Calculated density of states near the Fermi level and defect formation energy of point defects in crystals that contain selenium

We calculated the density of states near the Fermi level and defect formation energy of 16 point defects in crystals that contain selenium with PBE+D3(BJ), using VASP 6.6.1, and collected the results in the table below.

```
crystal,crystal structure,defect,DOS within 0.4 eV of the Fermi level (states/eV per atom),defect formation energy (eV)
TiSnSe4,P2/m,"Ti interstitial, cell of 25 atoms",0.412,-2.599
TaWSe2S2,P-6m2,"S-on-Se antisite, cell of 24 atoms",0.354,-0.684
NbWSe2S2,P3m1,"Se-on-S antisite (next to 3 Nb), cell of 24 atoms",0.378,0.546
Pt2TeSe2S,Pm,"H interstitial, cell of 25 atoms",0.319,0.665
Sc3Se3N,P-62m,"N vacancy, cell of 27 atoms",0.352,1.487
V2Te3Se,P3m1,"Te vacancy (site 3 of 3), cell of 23 atoms",0.638,1.636
TaSe2,P6_3/mmc,"Ta vacancy, cell of 23 atoms",0.579,1.657
PtSe2,CdI2 type,"Se-on-Pt antisite, −2% biaxial strain in the (0001) plane, cell of 27 atoms",0.304,2.166
Pt5Se8S2,P-3m1,"Se interstitial, cell of 46 atoms",0.240,2.187
PtSeS,P3m1,"Pt vacancy (site 3 of 4), cell of 35 atoms",0.302,2.758
Hf2TiTa2Se10,P3m1,"Se vacancy (site 4 of 10), cell of 44 atoms",0.434,3.436
ZrTi2Se5S,P3m1,"S vacancy, cell of 35 atoms",0.369,3.728
NbMoSe4,P-6m2,"Se-on-Nb antisite, cell of 24 atoms",0.248,3.866
TiSe2,CdI2 type,"Se interstitial, cell of 28 atoms",0.416,4.301
ZrHf2Te3Se3,P3m1,"Hf vacancy (site 2 of 2), cell of 35 atoms",0.290,4.687
VMoSeS3,P3m1,"V vacancy, cell of 23 atoms",0.364,5.399
```

The density of states near the Fermi level is highest for the Te vacancy in V2Te3Se (0.638 states/eV per atom) and lowest for the Se interstitial in Pt5Se8S2 (0.240 states/eV per atom). Knowing the defect formation energy of a crystal in this table says little about its density of states near the Fermi level. These energies are for neutral defects, taking the pure elements as the source and sink of atoms.